The elastic constant C12, volume per atom and shear modulus were calculated for 15 crystals of three elements. The method is PET-OMat-S. The program is UPET.

| crystal | structure | C12 (GPa) | volume per atom (Å³) | shear modulus (GPa) |
|---|---|---|---|---|
| CaRh2O6 | P-31m | 106 | 13.0 | 42.0 |
| ZnSnN2 | P-4m2 | 49 | 13.9 | 68.2 |
| AlGaNi2 | Heusler | 141 | 12.1 | 56.7 |
| CoNi3Si2 | P-3m1 | 223 | 10.8 | 63.5 |
| LaTiPb4 | P6/mmm | 66 | 29.0 | 8.4 |
| ZrTiN2 | P4/mmm | 203 | 11.0 | 134.7 |
| Mn3Ni8Pt | P4/mmm | 131 | 11.7 | 91.9 |
| KVS2 | R3m | 63 | 20.9 | 13.9 |
| Ta2CoW | Heusler | 149 | 15.8 | 91.0 |
| Cu2PI | R-3m | 49 | 18.3 | 19.9 |
| Co6Ni5Cu | P3m1 | 118 | 10.9 | 87.7 |
| TiCdN2 | R-3m | 128 | 11.6 | 63.3 |
| NiRuGe4 | R-3m | 113 | 16.6 | 22.5 |
| Sc3AlGe | Pm-3m | 7 | 25.4 | 38.1 |
| Fe5SnB2 | I4/mcm | 102 | 11.4 | 74.0 |

The volume per atom ranges from 10.8 Å³ for CoNi3Si2 to 29.0 Å³ for LaTiPb4. The shear modulus and the volume per atom tend to move in opposite directions. A higher shear modulus mostly goes with a smaller volume per atom.

Compare Mn3Ni8Pt and CoNi3Si2. Mn3Ni8Pt has a higher shear modulus, 91.9 GPa against 63.5 GPa. Yet its volume per atom is larger, 11.7 Å³ against 10.8 Å³. Ta2CoW and TiCdN2 are another exception. Ta2CoW has the higher shear modulus (91.0 GPa against 63.3 GPa), but its volume per atom is larger: 15.8 Å³ against 11.6 Å³.